Band gaps of crystals that contain oxygen

The following band gaps values were obtained from VASP 6.6.1 calculations with HSE06. The set comprised 14 crystals that contain oxygen. All calculations used structures previously relaxed at the r2SCAN level. Unlike the other columns, the mean atomic mass came directly from the composition.

| crystal | structure | band gap (eV) | mean atomic mass (u) |
|---|---|---|---|
| AlGaO3 | R3c | 5.8 | 29 |
| CaZr2PbO6 | P4/mmm | 4.1 | 53 |
| Lu2Ti2O7 | Fd-3m | 4.3 | 51 |
| MgHfO3 | R-3 | 6.7 | 50 |
| CdSO4 | Cmcm | 5.0 | 35 |
| SiO2 | Pbcn | 7.8 | 20 |
| SrGeO3 | cubic perovskite | 2.0 | 42 |
| CaHfO3 | cubic perovskite | 5.3 | 53 |
| HfGeO4 | R-3m | 3.0 | 53 |
| ScAlCd4O7 | P6_3/mmc | 1.7 | 49 |
| Al2CO | I-42d | 2.9 | 20 |
| ScAsO4 | Cmmm | 2.7 | 31 |
| KTaO3 | cubic perovskite | 3.5 | 54 |
| SnO2 | C2/c | 2.8 | 50 |

The data showed no consistent trend between the mean atomic mass and the band gap.